## Computed gap between filled and empty levels, outward shift of the neighbours and maximum shift of a host atom for point defects in crystals that contain vanadium

The table below gives gap between filled and empty levels, outward shift of the neighbours and maximum shift of a host atom for 13 point defects in crystals that contain vanadium. All values were obtained from PBEsol calculations carried out in Quantum ESPRESSO.

```
crystal    crystal structure                                                                defect  gap between filled and empty levels (eV)  mean outward shift of neighbours (Å)  max. shift of a host atom (Å)
VAlC2                 P6_3mc                    C vacancy (next to 3 Al and 1 V), cell of 31 atoms                                      0.00                                 0.195                           0.76
MgV2O6                  C2/m                                           V vacancy, cell of 26 atoms                                      0.00                                −0.047                           0.85
VFeSb           half-Heusler                                          Sb vacancy, cell of 23 atoms                                      0.00                                −0.122                           0.12
NaVO2                   R-3m  O vacancy, +1.5% biaxial strain in the (001) plane, cell of 35 atoms                                      0.00                                −0.060                           0.07
V2CoO6                  C2/m                                    Co-on-V antisite, cell of 27 atoms                                      0.00                                 0.032                           0.19
TiVO3                    R3c                                           O vacancy, cell of 39 atoms                                      0.12                                −0.019                           0.08
V2O5                    Pmmn                                           V vacancy, cell of 27 atoms                                      0.29                                −0.254                           1.63
NaMgVO4                 Cmcm                                    V-on-Mg antisite, cell of 28 atoms                                      0.32                                −0.075                           0.08
VSO5                    P4/n                             O vacancy (1-fold site), cell of 27 atoms                                      0.36                                 0.670                           0.67
Mg2VBO6                   R3                                           B vacancy, cell of 39 atoms                                      0.58                                 0.557                           0.57
YVO4                I4_1/amd                                     V-on-Y antisite, cell of 36 atoms                                      0.63                                −0.061                           0.47
Y2VGaO7                   Cm                             O vacancy (site 1 of 5), cell of 32 atoms                                      0.65                                −0.004                           0.27
TaNb2VO10                P-4                                    V-on-Nb antisite, cell of 28 atoms                                      1.59                                −0.096                           0.23
```

Sorting the crystals by outward shift of the neighbours does not bring any clear order into their maximum shifts of a host atom. The values of the maximum shift of a host atom span a range between the O vacancy in NaVO2, at 0.07 Å, and the V vacancy in V2O5, at 1.63 Å.